Crystals that contain boron: shear modulus, bulk modulus and Debye temperature

We consider here 12 crystals that contain boron, whose shear modulus, bulk modulus and Debye temperature were computed with PET-MAD-S 1.6 in UPET and are listed in the table that follows.

| crystal | structure | shear modulus (GPa) | bulk modulus (GPa) | elastic Debye temperature (K) |
|---|---|---|---|---|
| Ga2B3N5 | Cm | 203.86 | 288.8 | 1044.7 |
| InB2N3 | Cmc2_1 | 183.42 | 316.9 | 904.6 |
| ThRu3B2 | P6/mmm | 114.73 | 223.5 | 441.8 |
| SrB6 | Pm-3m | 106.32 | 132.0 | 832.0 |
| ScHfB2 | Pmc2_1 | 100.80 | 108.5 | 499.6 |
| GaBP2 | P-4m2 | 85.08 | 117.5 | 623.9 |
| GaBSbN | Pmn2_1 | 76.85 | 111.2 | 477.2 |
| Al3B2AsP4 | R3m | 63.09 | 93.8 | 595.6 |
| AlInBAs3 | Cm | 46.52 | 76.2 | 366.2 |
| InBSbAs | R3m | 41.82 | 66.1 | 311.2 |
| InBSbAs | Pm | 31.54 | 69.6 | 272.1 |
| B5Sb3As8 | Pm | 18.02 | 29.4 | 226.4 |

At 316.9 GPa, the bulk modulus of InB2N3 is the highest in the table, whereas that of B5Sb3As8, at 29.4 GPa, is the lowest. On the whole, crystals with a higher shear modulus also have a higher bulk modulus, though the tendency is not without exceptions. Compare Ga2B3N5 with InB2N3. With 203.86 GPa against 183.42 GPa, Ga2B3N5 has a higher shear modulus, yet its bulk modulus of 288.8 GPa is lower than the 316.9 GPa of InB2N3.